Crystals of three elements: band gap and mean nearest-neighbour distance

The table lists band gap and mean nearest-neighbour distance for 8 crystals of three elements, calculated with WC in GPAW 26.7.0.

| crystal | structure | band gap (eV) | mean nearest-neighbour distance (Å) |
|---|---|---|---|
| ZrCdCu2 | Heusler | 0.000 | 2.7323 |
| Li2HfF6 | P-31m | 7.513 | 2.0188 |
| Al3P2N | I-4m2 | 0.819 | 2.1657 |
| ZrInN2 | P4/mmm | 0.000 | 2.2983 |
| Sr2SiO4 | I4/mmm | 4.192 | 2.0259 |
| Y3InN4 | Pmmm | 0.750 | 2.3904 |
| Ga2CdSe4 | P-42m | 0.966 | 2.4703 |
| ScTaO4 | Cmmm | 2.537 | 1.9975 |

In mean nearest-neighbour distance, the table spans from ScTaO4, at 1.9975 Å, up to ZrCdCu2, at 2.7323 Å. There is a general tendency for a larger band gap to go with a smaller mean nearest-neighbour distance. A departure from this pattern is seen for Ga2CdSe4 and ZrInN2. Their band gaps are 0.966 eV and 0.000 eV, so Ga2CdSe4 has the larger band gap, but the mean nearest-neighbour distances are 2.4703 Å and 2.2983 Å, so the mean nearest-neighbour distance of Ga2CdSe4 is larger. With WC, calculated band gaps tend to be smaller than measured values.